## Electronic permittivity and volume per atom of crystals of three elements

This table collects electronic permittivity and volume per atom for 12 crystals of three elements, each calculated with PBE in VASP.

```
crystal             electronic relative permittivity  volume per atom (Å³)
LiNO2 (Imm2)                                   2.658                10.697
SrBrF (P4/nmm)                                 3.169                22.726
Na3SbO4 (P2/c)                                 3.262                12.750
LuClO (P4/nmm)                                 3.670                19.134
LiInO2 (I4_1/amd)                              4.421                11.390
Hf3SiO8 (C2/m)                                 4.546                11.431
YTaO4 (C2/c)                                   4.611                12.550
Al5InN6 (P31m)                                 5.017                11.398
HfTiO4 (I4_1/a)                                5.765                10.800
BaTiO3 (P4mm)                                  5.824                13.504
CaCu2O2 (I4_1/amd)                             6.410                13.645
LiBC (P6_3/mmc)                               11.701                 7.658
```

In this table, electronic permittivity and volume per atom show no clear relation. At the top of the range in electronic permittivity stands LiBC with 11.701. At the bottom stands LiNO2 with 2.658. For the 9 entries that contain oxygen, the mean electronic permittivity comes to 4.574, while the rest come to 6.629.